Calculated values of static permittivity, birefringence and refractive index across crystals of space group R-3

For 18 crystals of space group R-3, we calculated the static permittivity, birefringence and refractive index with PBEsol, using VASP, and the results are collected in the table below.

```
crystal	static relative permittivity	birefringence, extraordinary less ordinary index	long-wavelength refractive index
Mg6TeSeO12	9	-0.0108	1.846
Li8PbO6	12	0.0541	1.922
CaTiO3	19	-0.2440	2.181
BaTiB2O6	18	-0.2626	2.047
CaPbO3	13	-0.1903	2.217
Mg6TeSO12	10	0.0055	1.812
Sc2O3	19	-0.1441	2.142
MgHfSe3	26	-0.1179	3.137
MgZrB2O6	13	-0.1432	1.910
Sr2LaTaO6	42	-0.0241	2.119
CsBrF6	7	0.0211	1.558
SnSiO3	10	0.0079	2.147
MgTiO3	19	-0.3015	2.178
CaMgGe2O6	9	-0.1203	1.808
LiBiF6	6	0.0064	1.567
CdTiO3	22	-0.1599	2.401
SrCaC2O6	11	-0.1853	1.655
Sc2GaInO6	14	-0.1403	2.106
```

- The static permittivity ranges from 6 for LiBiF6 up to 42 for Sr2LaTaO6.
- In general, the refractive index is higher where the static permittivity is higher, although the trend is not strict.
- Compare Sr2LaTaO6 with CaPbO3. The static permittivity is higher for Sr2LaTaO6 (42 against 13), but the refractive index of Sr2LaTaO6 is lower (2.119 against 2.217).

The calculations do not establish that every crystal listed here can be made, and a few of them exist only on paper.